Calculated minimum optical phonon frequency and isotopically pure lattice thermal conductivity at 300 K of crystals that contain zinc

So far, 14 crystals that contain zinc have been calculated with PBEsol in VASP 6.6.1, and their minimum optical phonon frequency and isotopically pure lattice thermal conductivity at 300 K are listed in the table.

| crystal | structure | min. optical phonon at Γ (cm⁻¹) | lattice thermal conductivity at 300 K, single isotopes (W/(m K)) |
|---|---|---|---|
| KLiZnTe2 | I-4m2 | 69.5 | 1.09 |
| ZnTlF3 | cubic perovskite | 73.7 | 1.76 |
| CsZnAs | P-6m2 | 61.0 | 2.72 |
| Mg2Zn2TeS3 | P3m1 | 35.6 | 5.15 |
| ZnGeN2 | R-3m | 93.2 | 5.70 |
| ZnAl2Se4 | spinel | 86.0 | 9.22 |
| ZnCu2GeTe4 | I-42m | 50.9 | 10.14 |
| ZnIn2O4 | spinel | 75.9 | 18.25 |
| Zn3SeS2 | I-4m2 | 66.6 | 18.26 |
| Mg3ZnO4 | Cmmm | 156.4 | 18.88 |
| Mg4ZnO5 | I4/mmm | 130.6 | 20.92 |
| InGaZnO4 | R3m | 86.5 | 21.67 |
| ZnBeS2 | R3m | 111.1 | 29.83 |
| ZnGeN2 | I-42d | 166.3 | 69.92 |

Among these crystals, ZnGeN2 (I-42d) has the highest minimum optical phonon frequency (166.3 cm⁻¹) and Mg2Zn2TeS3 the lowest (35.6 cm⁻¹). In general, the isotopically pure lattice thermal conductivity at 300 K is higher where the minimum optical phonon frequency is higher, with some exceptions. For ZnTlF3 and ZnCu2GeTe4, things go the other way: ZnTlF3 leads in minimum optical phonon frequency with 73.7 cm⁻¹ against 50.9 cm⁻¹, but its isotopically pure lattice thermal conductivity at 300 K is lower, at 1.76 W/(m K) compared with 10.14 W/(m K). One more exception appears for ZnGeN2 (R-3m) and Zn3SeS2. Even though ZnGeN2 (R-3m) has the higher minimum optical phonon frequency, 93.2 cm⁻¹ versus 66.6 cm⁻¹ for Zn3SeS2, the isotopically pure lattice thermal conductivity at 300 K of ZnGeN2 (R-3m) is lower, with 5.70 W/(m K) versus 18.26 W/(m K). The 3 crystals that contain tellurium have a mean minimum optical phonon frequency of 52.0 cm⁻¹, and the others one of 100.7 cm⁻¹.